Here are 10 crystals of space group Immm that contain selenium with their lattice parameter b and volume per atom. Every value was computed with PBE, and the runs were done in the unnamed plane-wave code.

\begin{tabular}{lrr}
\hline
crystal & b (Å) & volume per atom (Å³) \\
\hline
HgPb2TeSe2 & 6.1247 & 29.83 \\
CdPb2TeSe2 & 6.1848 & 29.50 \\
Pb3Se2S & 6.1560 & 29.07 \\
MgPb2TeSe2 & 6.1455 & 28.72 \\
ZnPb2TeSe2 & 6.1064 & 27.85 \\
Sn3Se2S & 5.9982 & 26.85 \\
Zr2TiSe6 & 6.6114 & 22.90 \\
Cd3Se2S & 5.6648 & 22.65 \\
Ge3Se2S & 5.5965 & 21.83 \\
Li2PdSe2 & 4.9045 & 21.59 \\
\hline
\end{tabular}

There is a general tendency for a larger volume per atom to come with a larger lattice parameter b, with some exceptions. An exception to this trend shows up with Zr2TiSe6 and HgPb2TeSe2. Although Zr2TiSe6 has the larger lattice parameter b of the two (6.6114 Å against 6.1247 Å), its volume per atom is smaller, at 22.90 Å³ against 29.83 Å³. The lattice parameter b spans from 4.9045 Å for Li2PdSe2 up to 6.6114 Å for Zr2TiSe6. In the series Ge3Se2S 5.5965 Å, Sn3Se2S 5.9982 Å, Pb3Se2S 6.1560 Å, only one element changes, moving down its group, and the lattice parameter b rises at every step.